Computed lattice parameter b and lattice parameter c for crystals of space group Amm2 that contain arsenic

The table lists 6 crystals of space group Amm2 that contain arsenic. For each crystal it gives the lattice parameter b and lattice parameter c. All values were calculated with r2SCAN+D4 in VASP.

| crystal | b (Å) | c (Å) |
|---|---|---|
| AlGa3BiAs3 | 8.24 | 11.6521 |
| Al4SbAs3 | 8.19 | 11.5760 |
| AlGa3SbAs3 | 8.16 | 11.5369 |
| Al4As3P | 7.93 | 11.2158 |
| AlGa3As3P | 7.91 | 11.1792 |
| Al4As3N | 7.58 | 10.6272 |

AlGa3BiAs3 has the largest lattice parameter b in the table, at 8.24 Å. Al4As3N has the smallest, at 7.58 Å. Sorting by lattice parameter c gives exactly the same order as sorting by lattice parameter b. There is no exception.